Films with (11-20) faces and their surface energy and mean nearest-neighbour distance

This table holds the surface energy and mean nearest-neighbour distance of 9 films with (11-20) faces. The numbers come from PET-OMat-S calculations run in UPET.

| crystal | crystal structure | film | surface energy (J/m²) | mean nearest-neighbour distance (Å) |
|---|---|---|---|---|
| Pb5TeS4(11-20) | R-3m | 8.6 Å | 0.219 | 2.7925 |
| KScTeS(11-20) | R3m | 8.1 Å | 0.320 | 2.7251 |
| CaSiGe(11-20) | R3m | 3.9 Å | 0.772 | 2.5619 |
| Al3NiPd(11-20) | P3m1 | 8.1 Å | 1.422 | 2.4678 |
| ZnGeAsP(11-20) | R3m | 8.0 Å | 0.435 | 2.3848 |
| GaInAsN(11-20) | R3m | 3.8 Å | 0.448 | 2.0619 |
| VN(11-20) | WC type | 6.9 Å | 3.102 | 1.9857 |
| CdGeN2(11-20) | P3m1 | 8.2 Å | 0.516 | 1.9306 |
| BP(11-20) | wurtzite | 11.2 Å | 1.697 | 1.9304 |

- Crystals with a larger mean nearest-neighbour distance tend to have a lower surface energy.
- Not all crystals follow it. CaSiGe(11-20) has a larger mean nearest-neighbour distance than ZnGeAsP(11-20), 2.5619 Å versus 2.3848 Å. Its surface energy, however, is higher: 0.772 J/m² versus 0.435 J/m².
- Compare Al3NiPd(11-20) with GaInAsN(11-20) as well. The mean nearest-neighbour distance is 2.4678 Å for Al3NiPd(11-20) and 2.0619 Å for GaInAsN(11-20). So Al3NiPd(11-20) has the larger mean nearest-neighbour distance. But the surface energy of Al3NiPd(11-20) (1.422 J/m²) is higher than that of GaInAsN(11-20) (0.448 J/m²). This is a further exception.
- The surface energy is highest for VN(11-20) (3.102 J/m²) and lowest for Pb5TeS4(11-20) (0.219 J/m²).
- The mean nearest-neighbour distance of CdGeN2(11-20) is 1.9306 Å. That of BP(11-20) is 1.9304 Å, almost the same. Still, their surface energy values differ clearly: 0.516 J/m² and 1.697 J/m².